### Calculated values of maximum atomic spin moment and density of states near the Fermi level for crystals that contain manganese

Using LAK in VASP, we calculate the maximum atomic spin moment and density of states near the Fermi level for each of 13 crystals that contain manganese. The table shows the values. The crystal structures come from an earlier relaxation with r2SCAN. Calculations of this kind do not show whether all of these crystals can be made, and some exist only on paper.

```
crystal	max. spin moment of an atom (μB)	DOS within 0.2 eV of the Fermi level (states/eV per atom)
VMnO3 (R3c)	4.165	0.60
SrMnAgAs2 (I-4m2)	4.096	0.26
Sr2MnMoO6 (Fm-3m)	4.075	0.33
MnRhAs (P-62m)	4.010	0.58
SrMnCuAs2 (I-4m2)	3.947	0.23
MnPdO2 (R-3m)	3.756	0.45
ThMn2 (I4/mmm)	3.630	0.97
Mn3Ge (P6_3/mmc)	3.627	0.66
Mn5Al4Ga (P4/mmm)	3.493	0.48
Mn4Ga5Ni (P4/mmm)	3.361	0.53
Mn3Ge (Cu3Au type)	3.326	0.78
Mn4Al5Ni (P4/mmm)	3.033	0.52
Mn4AlInB4 (Cmmm)	2.942	0.37
```

For these crystals, the density of states near the Fermi level tells us little about the maximum atomic spin moment: the two show no clear relation. For the remaining crystals the mean maximum atomic spin moment is 3.799 μB, while for the 3 that contain aluminium it is 3.156 μB.